**Results for crystals of space group P3m1: mean nearest-neighbour distance, minimum direct gap and density**

For 18 crystals of space group P3m1, the mean nearest-neighbour distance, minimum direct gap and density were calculated with VASP at the PBEsol level. The results are given in the table.

```json
[
  {"crystal": "ScAlSb2", "mean nearest-neighbour distance (Å)": 2.7123, "minimum direct gap (eV)": 1.11, "density (g/cm³)": 4.071},
  {"crystal": "Mg2TeSe", "mean nearest-neighbour distance (Å)": 2.6266, "minimum direct gap (eV)": 1.70, "density (g/cm³)": 3.580},
  {"crystal": "Al3SbP2", "mean nearest-neighbour distance (Å)": 2.4139, "minimum direct gap (eV)": 0.70, "density (g/cm³)": 3.163},
  {"crystal": "Sn2PbTe2Se", "mean nearest-neighbour distance (Å)": 3.0621, "minimum direct gap (eV)": 0.18, "density (g/cm³)": 7.142},
  {"crystal": "Mg7CdO8", "mean nearest-neighbour distance (Å)": 1.9893, "minimum direct gap (eV)": 1.25, "density (g/cm³)": 3.439},
  {"crystal": "Na2LiBr2Cl", "mean nearest-neighbour distance (Å)": 2.7884, "minimum direct gap (eV)": 4.28, "density (g/cm³)": 3.037},
  {"crystal": "SrGaGeH", "mean nearest-neighbour distance (Å)": 2.1099, "minimum direct gap (eV)": 0.42, "density (g/cm³)": 5.160},
  {"crystal": "ScAl2Ga3N6", "mean nearest-neighbour distance (Å)": 1.9346, "minimum direct gap (eV)": 2.62, "density (g/cm³)": 4.707},
  {"crystal": "Ga6AsP5", "mean nearest-neighbour distance (Å)": 2.3598, "minimum direct gap (eV)": 1.26, "density (g/cm³)": 4.373},
  {"crystal": "Al3Ga2In3N8", "mean nearest-neighbour distance (Å)": 1.9585, "minimum direct gap (eV)": 0.55, "density (g/cm³)": 5.614},
  {"crystal": "GaB3P2N2", "mean nearest-neighbour distance (Å)": 1.7987, "minimum direct gap (eV)": 0.53, "density (g/cm³)": 3.929},
  {"crystal": "Zn2CdHg3S6", "mean nearest-neighbour distance (Å)": 2.4301, "minimum direct gap (eV)": 0.20, "density (g/cm³)": 6.182},
  {"crystal": "YSc3In4N8", "mean nearest-neighbour distance (Å)": 2.1281, "minimum direct gap (eV)": 1.02, "density (g/cm³)": 5.446},
  {"crystal": "BaTiTe3", "mean nearest-neighbour distance (Å)": 2.9299, "minimum direct gap (eV)": 0.33, "density (g/cm³)": 5.827},
  {"crystal": "MgCd2HgS4", "mean nearest-neighbour distance (Å)": 2.5001, "minimum direct gap (eV)": 0.75, "density (g/cm³)": 4.913},
  {"crystal": "BeCd2S3", "mean nearest-neighbour distance (Å)": 2.3075, "minimum direct gap (eV)": 1.50, "density (g/cm³)": 4.335},
  {"crystal": "ScGaAsN", "mean nearest-neighbour distance (Å)": 2.1135, "minimum direct gap (eV)": 1.34, "density (g/cm³)": 4.731},
  {"crystal": "TlAu3IN", "mean nearest-neighbour distance (Å)": 2.3744, "minimum direct gap (eV)": 0.43, "density (g/cm³)": 9.826}
]
```

The mean nearest-neighbour distance ranges from 1.7987 Å for GaB3P2N2 to 3.0621 Å for Sn2PbTe2Se. From the values obtained, no clear connection between the minimum direct gap and the mean nearest-neighbour distance is found.